This table collects calculated density of states near the Fermi level and surface energy for 12 films with (111) faces. The calculations were carried out in FLEUR with PBE.

<table>
<tr><th>crystal</th><th>crystal structure</th><th>film</th><th>DOS within 0.2 eV of the Fermi level (states/eV per atom)</th><th>surface energy (J/m²)</th></tr>
<tr><td>AuBi2(111)</td><td>fluorite</td><td>12.3 Å</td><td>0.60</td><td>0.418</td></tr>
<tr><td>PtSn2(111)</td><td>fluorite</td><td>7.6 Å</td><td>0.52</td><td>0.471</td></tr>
<tr><td>CeSn3(111)</td><td>Cu3Au type</td><td>5.4 Å</td><td>1.76</td><td>0.661</td></tr>
<tr><td>LiZn(111)</td><td>Fd-3m</td><td>10.7 Å</td><td>0.37</td><td>0.687</td></tr>
<tr><td>Au(111)</td><td>fcc</td><td>14.5 Å</td><td>0.30</td><td>0.737</td></tr>
<tr><td>TiH2(111)</td><td>fluorite</td><td>7.7 Å</td><td>0.76</td><td>1.292</td></tr>
<tr><td>Cu(111)</td><td>fcc</td><td>12.6 Å</td><td>0.32</td><td>1.301</td></tr>
<tr><td>CoSi2(111)</td><td>fluorite</td><td>18.6 Å</td><td>0.49</td><td>1.457</td></tr>
<tr><td>Be2B(111)</td><td>antifluorite</td><td>15.8 Å</td><td>0.32</td><td>1.833</td></tr>
<tr><td>HfRh3(111)</td><td>Cu3Au type</td><td>6.8 Å</td><td>1.17</td><td>2.139</td></tr>
<tr><td>Ru(111)</td><td>fcc</td><td>17.6 Å</td><td>1.24</td><td>2.331</td></tr>
<tr><td>Mo(111)</td><td>bcc</td><td>12.8 Å</td><td>0.85</td><td>3.085</td></tr>
</table>

For these crystals, the density of states near the Fermi level and the surface energy seem to vary independently of each other. CeSn3(111) comes out with the highest density of states near the Fermi level in the table, 1.76 states/eV per atom, whilst Au(111) has the lowest density of states near the Fermi level, 0.30 states/eV per atom.